For 8 crystals of space group R-3 that contain oxygen we have calculated the minimum direct gaps with PBE, and the runs were done in GPAW. The results are tabulated below. The geometries used here come from an earlier relaxation with PBEsol. Unlike the other columns, the mean atomic mass is not a computed quantity but follows from the formula.

| crystal | minimum direct gap (eV) | mean atomic mass (u) |
|---|---|---|
| Li8TiO6 | 3.5 | 13.29 |
| Al2O3 | 6.0 | 20.39 |
| Li8HfO6 | 5.7 | 22.00 |
| CaSnB2O6 | 4.4 | 27.64 |
| LiNbO3 | 4.0 | 29.57 |
| Li2NbBiO6 | 1.8 | 41.18 |
| SiSn3O8 | 1.4 | 42.68 |
| In6MoO12 | 2.3 | 51.41 |

Minimum direct gap runs from 1.4 eV for SiSn3O8 up to 6.0 eV for Al2O3. Taken across the table, the crystals with the higher mean atomic mass mostly show the smaller minimum direct gap. It does not hold for Li8HfO6 against Li8TiO6: mean atomic mass 22.00 u against 13.29 u, but minimum direct gap 5.7 eV against 3.5 eV, so the minimum direct gap of Li8HfO6 is larger.